### Table of computed maximum atomic spin moments for crystals that contain chromium

The following table presents the maximum atomic spin moments of 17 crystals that contain chromium, as calculated with PBEsol using FLEUR MaX-R8.1. The column for mean atomic mass is derived from the composition of each crystal rather than from the calculations.

```
crystal,structure,max. spin moment of an atom (μB),mean atomic mass (u)
CrN,I4/mmm,2.02,33.00
TiCrN2,P4/mmm,2.17,31.97
Cr2Se3,R-3,2.84,68.18
LiCr4SbO8,I-4m2,2.48,33.19
CrNiSe2,P-3m1,2.65,67.16
Sr2TiCrTe6,P-3m1,2.62,104.07
Cr2CuS4,spinel,2.57,42.25
ZrCrN2,P4/mmm,2.56,42.81
YCrO3,cubic perovskite,2.36,37.78
NaCrSe2,R-3m,2.87,58.23
TiCrCo2Sb2,R3m,2.35,76.87
CrP2,P6/mmm,1.89,37.98
Cr2CuS4,P2/m,2.55,42.25
CrAl8Mo,C2/m,0.52,36.38
HfCrCuSe4,P2/m,2.75,87.13
CrFeRh4Ge2,R-3m,3.03,83.09
HfCrN2,P4/mmm,2.49,64.62
```

The largest maximum atomic spin moment in the table belongs to CrFeRh4Ge2, with 3.03 μB. The smallest maximum atomic spin moment is that of CrAl8Mo, with 0.52 μB. Crystals with a higher mean atomic mass generally have a larger maximum atomic spin moment as well, although the relation is not strict.

TiCrCo2Sb2 and Cr2CuS4 (spinel) do not follow the tendency. The mean atomic mass is 76.87 u for TiCrCo2Sb2 and 42.25 u for Cr2CuS4 (spinel), so higher for TiCrCo2Sb2, while the maximum atomic spin moment of TiCrCo2Sb2 (2.35 μB) is smaller than that of Cr2CuS4 (spinel) (2.57 μB). For the crystals TiCrN2 2.17 μB, ZrCrN2 2.56 μB, HfCrN2 2.49 μB, related by substitution of one element down a group of the periodic table, the maximum atomic spin moment follows no monotonic course.